The following table contains calculated values of density and volume per atom for 8 crystals that contain aluminium. The calculations were carried out in UPET with PET-MAD-S 1.6. No calculation is needed for the mean atomic mass, since it follows from the formula of each crystal.

| crystal | structure | mean atomic mass (u) | density (g/cm³) | volume per atom (Å³) |
|---|---|---|---|---|
| AlInBiAs | P3m1 | 106.4 | 5.84 | 30.3 |
| LaAlSi | I4_1md | 64.7 | 4.65 | 23.1 |
| AlInAsN | R3m | 57.7 | 5.46 | 17.5 |
| Al2CuAg | Imm2 | 56.3 | 6.24 | 15.0 |
| YAl3 | P6_3/mmc | 42.5 | 3.60 | 19.6 |
| YSc4AlIn2N8 | C2/m | 39.8 | 5.63 | 11.7 |
| YAlGaN3 | Cm | 37.9 | 4.92 | 12.8 |
| Al2InN3 | P-3m1 | 35.1 | 6.03 | 9.7 |

A larger volume per atom mostly goes with a higher mean atomic mass in this table, but not in every case. The trend does not hold everywhere. Compared with AlInAsN, YAl3 has a larger volume per atom (19.6 Å³ against 17.5 Å³), but its mean atomic mass is lower (42.5 u against 57.7 u). A mean volume per atom of 12.9 Å³ is found for the 4 crystals that contain nitrogen, and one of 22.0 Å³ for all the others. These results do not indicate whether each crystal can be made. Some of the crystals have so far been described only on paper.